Table below has 19 crystals with the half-Heusler structure. Columns: formation energy, minimum optical phonon frequency and lattice parameter a. All values calculated with LDA in VASP 6.6.1.

| crystal | formation energy (eV/atom) | min. optical phonon at Γ (cm⁻¹) | a (Å) |
|---|---|---|---|
| HfNF | -2.750 | 270 | 5.0622 |
| CeSO | -2.371 | 149 | 5.9728 |
| CeTeO | -1.281 | -127 | 6.5716 |
| YPtBi | -1.091 | 121 | 6.6034 |
| LaPtBi | -1.042 | 92 | 6.8205 |
| HfPtGe | -1.015 | 176 | 6.0656 |
| LuPtBi | -1.008 | 124 | 6.5313 |
| LiMgN | -0.918 | 466 | 4.9094 |
| LiZnN | -0.525 | 357 | 4.7956 |
| LiMgBi | -0.480 | 207 | 6.6684 |
| IrMoSi | -0.280 | 250 | 5.7864 |
| TiAlCu | -0.204 | 272 | 5.6963 |
| LiCdN | -0.170 | 315 | 5.2493 |
| MgCdGe | -0.126 | 142 | 6.3133 |
| NaAlGe | -0.085 | 243 | 6.2458 |
| AlCuAg | 0.082 | 180 | 5.7719 |
| LiHgN | 0.135 | 147 | 5.3727 |
| CdHgSb | 0.138 | 81 | 6.7706 |
| AuSiAs | 0.193 | 146 | 6.1220 |

Largest value of lattice parameter a is for LaPtBi (6.8205 Å). Smallest is for LiZnN (4.7956 Å). Minimum optical phonon frequency and lattice parameter a tend to move in opposite directions here. There are exceptions. LiMgBi and AuSiAs go against this. Minimum optical phonon frequency: 207 cm⁻¹ for LiMgBi, 146 cm⁻¹ for AuSiAs. Lattice parameter a: 6.6684 Å for LiMgBi, 6.1220 Å for AuSiAs. So LiMgBi has the higher minimum optical phonon frequency but the larger lattice parameter a. NaAlGe and LiHgN are another exception. NaAlGe has the higher minimum optical phonon frequency (243 cm⁻¹ against 147 cm⁻¹), but its lattice parameter a is larger (6.2458 Å against 5.3727 Å). Split the table. The 5 crystals that contain nitrogen have a mean lattice parameter a of 5.0778 Å. The remaining ones have 6.2814 Å. Group trend for lattice parameter a: LiZnN 4.7956 Å, LiCdN 5.2493 Å, LiHgN 5.3727 Å. It rises at every step. Negative values in the phonon table are imaginary frequencies. The structure is not stable in this form.